### Crystals that contain bismuth: longitudinal speed of sound and transverse speed of sound

For 12 crystals that contain bismuth, PBEsol calculations in SIESTA yield the longitudinal speed of sound and transverse speed of sound shown in the table.

| crystal | structure | longitudinal speed of sound (km/s) | transverse speed of sound (km/s) |
|---|---|---|---|
| AlInBi2 | P-4m2 | 3.11 | 1.634 |
| Li2MgBi | P4/mmm | 3.83 | 2.417 |
| Na3Bi | P6_3/mmc | 3.04 | 1.769 |
| BiCN2F | Cmcm | 4.23 | 2.343 |
| MgGeBi2 | I-42d | 2.90 | 1.357 |
| Li4Mg3Bi | Im-3m | 4.27 | 2.610 |
| Pd3Bi2Te2 | R-3m | 3.49 | 1.716 |
| CsBi | P4/mmm | 2.66 | 1.634 |
| Al2BiAs | P-4m2 | 4.27 | 2.381 |
| Li3Bi | P6_3/mmc | 3.42 | 2.169 |
| AlInBi2 | R3m | 3.13 | 1.666 |
| LiBi | P4/mmm | 2.77 | 1.392 |

The transverse speed of sound ranges from 1.357 km/s for MgGeBi2 up to 2.610 km/s for Li4Mg3Bi. In general, where the longitudinal speed of sound is higher, the transverse speed of sound is higher too. One exception is MgGeBi2 compared with CsBi. Its longitudinal speed of sound is higher (2.90 km/s against 2.66 km/s), while its transverse speed of sound is lower (1.357 km/s against 1.634 km/s).